**Crystals with the zinc-blende structure: band gap and mean nearest-neighbour distance**

Table of band gap and mean nearest-neighbour distance for 6 crystals with the zinc-blende structure. The calculations were done in VASP 6.6.1 with r2SCAN-L. Mean atomic mass is worked out from the formula, not computed in the runs.

```
crystal  mean atomic mass (u)  band gap (eV)  mean nearest-neighbour distance (Å)
SnC                     65.36           0.75                                 2.19
AlP                     28.98           1.86                                 2.36
PdTe                   117.01           0.00                                 2.61
GaSe                    74.35           0.00                                 2.65
CdSe                    95.69           0.84                                 2.67
HgTe                   164.09           0.00                                 2.87
```

Roughly speaking, mean atomic mass runs against band gap: a larger band gap mostly goes with a lower mean atomic mass. Not every pair follows it. For CdSe the band gap is 0.84 eV and for SnC it is 0.75 eV, but the mean atomic mass of CdSe (95.69 u) is higher than that of SnC (65.36 u).